## Calculated formation energy and mean nearest-neighbour distance of crystals that contain zinc

We calculated the formation energy and mean nearest-neighbour distance of 8 crystals that contain zinc with PBEsol, running GPAW, and the values are set out in the table below.

```
crystal,formation energy (eV/atom),mean nearest-neighbour distance (Å)
MgZn2Al2Si3N8 (Pm),-0.9863,1.81
CdZnS2 (P3m1),-0.7046,2.37
ZnPbSeS (P3m1),-0.4651,2.49
Zn3CdTe4 (Pm-3m),-0.1632,2.87
Zn3Ru2 (P4_132),-0.0736,2.57
MgZnGa2Ge2 (P3m1),0.0337,2.68
ZnBe (R-3m),0.1017,2.38
ZnCd2Ge (F-43m),0.2042,2.92
```

In most cases, a crystal with a larger mean nearest-neighbour distance than another also had a higher formation energy. This did not hold for Zn3CdTe4 and ZnBe. The mean nearest-neighbour distance of Zn3CdTe4 was larger (2.87 Å against 2.38 Å), while its formation energy was lower (-0.1632 eV/atom against 0.1017 eV/atom). The values of the formation energy spanned the range between MgZn2Al2Si3N8, with -0.9863 eV/atom, and ZnCd2Ge, with 0.2042 eV/atom. Although CdZnS2 and ZnBe hardly differed in mean nearest-neighbour distance (2.37 Å against 2.38 Å), they differed clearly in formation energy, which was -0.7046 eV/atom for CdZnS2 and 0.1017 eV/atom for ZnBe.

Not all of these crystals were necessarily possible to make. The calculations did not decide this, and some existed only on paper.